Band gap, ionisation energy and mean nearest-neighbour distance for a set of films that contain gallium

Calculations with PBEsol in the unnamed code have given us the band gap, ionisation energy and mean nearest-neighbour distance of 10 films that contain gallium, which are set out in the table below.

```
crystal,crystal structure,film,band gap (eV),ionisation energy (eV),mean nearest-neighbour distance (Å)
Al2GaInSbAs3(010),Cm,6.2 Å,0.19,5.1,2.493
Y2GaInN4(11-20),R-3m,8.4 Å,0.80,3.8,2.123
Sc2GaN3(100),Cmc2_1,10.7 Å,1.06,3.0,2.004
Ga3In2As5(11-20),R3m,4.1 Å,1.51,5.2,2.441
AlGa2SbAs2(11-20),P3m1,8.2 Å,0.79,4.9,2.471
GaIn3N4(11-20),R3m,6.9 Å,0.72,5.4,2.020
AlGaBi2(11-20),P3m1,8.9 Å,0.61,4.5,2.722
Sc2Al3GaN6(10-10),–,"9 Å, Sc at the surface",2.12,3.9,1.920
Ga2HgSe2(010),C2/m,5.6 Å,0.74,5.2,2.522
ScAlGaN3(11-20),P3m1,4.8 Å,1.40,4.5,1.882
```

Looking across the table, the mean nearest-neighbour distance and the band gap mostly move in opposite directions, so that a larger mean nearest-neighbour distance usually comes with a smaller band gap. This tendency does not hold everywhere. Ga3In2As5(11-20) has a larger mean nearest-neighbour distance than Sc2GaN3(100) (2.441 Å against 2.004 Å), yet its band gap of 1.51 eV is larger than the 1.06 eV of Sc2GaN3(100).